For 17 crystals of two elements, the table gives the product of resistivity and mean free path and density of states near the Fermi level as obtained from PBEsol calculations carried out with FLEUR. Before these calculations, the structures were relaxed with a different method, r2SCAN. Unlike the other columns, the mean atomic mass needs no calculation. It is fixed by the formula alone.

| crystal | structure | mean atomic mass (u) | resistivity × mean free path (×10⁻¹⁶ Ω m²) | DOS within 0.2 eV of the Fermi level (states/eV per atom) |
|---|---|---|---|---|
| PdPt | P4/mmm | 151 | 4.09 | 1.914 |
| Ag2B | Pnnm | 76 | 9.75 | 0.426 |
| CuPd | CsCl type | 85 | 8.80 | 1.013 |
| CuAg | WC type | 86 | 7.87 | 0.314 |
| AgPd | WC type | 107 | 9.09 | 0.488 |
| HfN | rock salt | 96 | 6.55 | 0.301 |
| AlPd | CsCl type | 67 | 8.01 | 0.319 |
| Rh2B | Pnnm | 72 | 9.60 | 0.845 |
| PtRu | WC type | 148 | 5.19 | 1.395 |
| Pt2B | Pnnm | 134 | 13.29 | 0.245 |
| VRe | CsCl type | 119 | 9.05 | 0.494 |
| VW | CsCl type | 117 | 5.79 | 0.817 |
| IrRu | WC type | 147 | 5.04 | 0.890 |
| CdPt | P4/mmm | 154 | 11.31 | 0.273 |
| VMo | CsCl type | 73 | 6.10 | 0.686 |
| LiPd | CsCl type | 57 | 9.19 | 0.359 |
| RhRu | WC type | 102 | 4.90 | 1.097 |

The product of resistivity and mean free path ranges from 4.09 ×10⁻¹⁶ Ω m² for PdPt to 13.29 ×10⁻¹⁶ Ω m² for Pt2B. The density of states near the Fermi level and the product of resistivity and mean free path run roughly against each other: a higher density of states near the Fermi level usually comes with a smaller product of resistivity and mean free path. Rh2B and HfN go against this trend. Rh2B has the higher density of states near the Fermi level of the two (0.845 states/eV per atom against 0.301 states/eV per atom), yet its product of resistivity and mean free path, 9.60 ×10⁻¹⁶ Ω m², is larger than that of HfN, 6.55 ×10⁻¹⁶ Ω m². Averaged over the 3 crystals that contain boron, the product of resistivity and mean free path is 10.88 ×10⁻¹⁶ Ω m². For the remaining crystals the mean is 7.21 ×10⁻¹⁶ Ω m².